Densities of states near the Fermi level of crystals that contain gold from calculation

The following table gives the densities of states near the Fermi level for 6 crystals that contain gold. These values come from LDA calculations carried out in FLEUR MaX-R8.1. The geometries entering these calculations had been relaxed with rev-vdW-DF2. No calculation enters the mean atomic mass, which is fixed by the chemical formula. Whether each of these crystals can be synthesised is not established by such calculations. Some of them exist only on paper.

| crystal | structure | mean atomic mass (u) | DOS within 0.2 eV of the Fermi level (states/eV per atom) |
|---|---|---|---|
| Y2AlAuSe5 | P3m1 | 88.51 | 0.15 |
| InAuAsCl | P3m1 | 105.54 | 0.46 |
| TlAuO2 | P4mm | 108.34 | 0.72 |
| TlAuAsCl | P3m1 | 127.93 | 0.55 |
| AuSn2SbTe5 | P3m1 | 132.68 | 0.62 |
| AuPb2SbTe5 | P3m1 | 152.35 | 0.68 |

Where the mean atomic mass is higher, the density of states near the Fermi level is usually higher too. The trend does not hold for AuSn2SbTe5 and TlAuO2. Although the mean atomic mass of AuSn2SbTe5 is higher (132.68 u compared with 108.34 u), its density of states near the Fermi level is lower, at 0.62 states/eV per atom against 0.72 states/eV per atom. Values of the density of states near the Fermi level lie between 0.15 states/eV per atom, for Y2AlAuSe5, and 0.72 states/eV per atom, for TlAuO2.